For each of 10 crystals that contain selenium, the table gives the shear modulus and volume per atom as calculated with PET-OMAD-S in UPET.

| crystal | structure | shear modulus (GPa) | volume per atom (Å³) |
|---|---|---|---|
| TiSe | WC type | 88.0 | 16.5 |
| Pd4Te5Se3 | R3 | 23.9 | 22.1 |
| Mg2HfGeSe6 | R3 | 22.7 | 23.0 |
| Pb4Se3S | Imma | 22.0 | 27.8 |
| ZnCd3SeS3 | Cm | 18.8 | 24.1 |
| ZnCd4Se3S2 | Cm | 17.9 | 25.4 |
| WSnTe2Se2 | P-1 | 15.0 | 28.2 |
| Ga2Tl2Te3Se | Cmmm | 13.9 | 28.5 |
| Cd2TeSe | Cm | 13.7 | 31.1 |
| AlInSe2 | C2/c | 11.6 | 25.1 |

Of all the entries, TiSe has the highest shear modulus, at 88.0 GPa. The lowest shear modulus, 11.6 GPa, is found for AlInSe2. As a tendency, a higher shear modulus goes with a smaller volume per atom. WSnTe2Se2 and AlInSe2 run against this: WSnTe2Se2 has the higher shear modulus (15.0 GPa against 11.6 GPa), yet its volume per atom is larger, 28.2 Å³ against 25.1 Å³.